### Crystals that contain ruthenium: maximum zone-centre phonon frequency without LO shift and shear modulus

This table gives maximum zone-centre phonon frequency without LO shift and shear modulus for 8 crystals that contain ruthenium. They were computed in GPAW 26.7.0 at the LDA level. Unlike the other columns, the mean atomic mass follows directly from each formula.

| crystal | structure | max. phonon at Γ, no LO shift (cm⁻¹) | mean atomic mass (u) | shear modulus (GPa) |
|---|---|---|---|---|
| ZrRu | CsCl type | 193 | 96.1 | 84.2 |
| RuGe | CsCl type | 169 | 86.8 | 84.5 |
| TiTaRuW | F-43m | 293 | 128.4 | 89.4 |
| RuGe | P2_13 | 306 | 86.8 | 90.5 |
| HfRu | CsCl type | 173 | 139.8 | 104.6 |
| GaRu | CsCl type | 226 | 85.4 | 106.8 |
| RuSi | P2_13 | 452 | 64.6 | 111.3 |
| AlRu | CsCl type | 325 | 64.0 | 119.0 |

Where the shear modulus is higher, the mean atomic mass is mostly lower. HfRu departs from this pattern relative to RuGe (CsCl type). Its shear modulus is higher, 104.6 GPa against 84.5 GPa, while its mean atomic mass is higher, 139.8 u against 86.8 u. AlRu has the highest shear modulus, 119.0 GPa, while ZrRu has the lowest, 84.2 GPa. The shear modulus hardly differs between TiTaRuW (89.4 GPa) and RuGe (P2_13) (90.5 GPa), while the mean atomic mass does: 128.4 u against 86.8 u.